The values in the table are not measured but calculated: work function and density of states near the Fermi level for 8 films with (11-20) faces that contain nitrogen, obtained with r2SCAN+rVV10 in VASP. The atomic positions and cell shapes come from an earlier relaxation with PBE.

| crystal | crystal structure | film | work function (eV) | DOS within 0.2 eV of the Fermi level (states/eV per atom) |
|---|---|---|---|---|
| Ca2N(11-20) | – | 9 Å, Ca at the surface | 2.38 | 0.30 |
| Ba4Ca6N5(11-20) | – | 9 Å, Ba at the surface | 2.25 | 0.33 |
| MgRuN2(11-20) | R3m | 6.5 Å | 3.98 | 0.41 |
| WN(11-20) | WC type | 8.6 Å | 4.64 | 0.45 |
| ZrNbN2(11-20) | P-6m2 | 9.2 Å | 4.01 | 0.50 |
| Zr2Hf2N3(11-20) | R3m | 4.8 Å | 3.47 | 0.63 |
| TiMoN2(11-20) | P-6m2 | 7.2 Å | 4.21 | 0.65 |
| CrN(11-20) | WC type | 5.4 Å | 4.71 | 0.73 |

As a rule, the work function and the density of states near the Fermi level rise together here, although the rule need not hold for every pair. A case that runs against it is WN(11-20), whose work function of 4.64 eV exceeds the 3.47 eV of Zr2Hf2N3(11-20), while its density of states near the Fermi level of 0.45 states/eV per atom is lower than the value for Zr2Hf2N3(11-20), 0.63 states/eV per atom. The work function is 4.64 eV for WN(11-20) and 4.71 eV for CrN(11-20), nearly the same. The density of states near the Fermi level, however, is 0.45 states/eV per atom for the first and 0.73 states/eV per atom for the second. In this set, no crystal has a work function above that of CrN(11-20) (4.71 eV), and none has one below that of Ba4Ca6N5(11-20) (2.25 eV).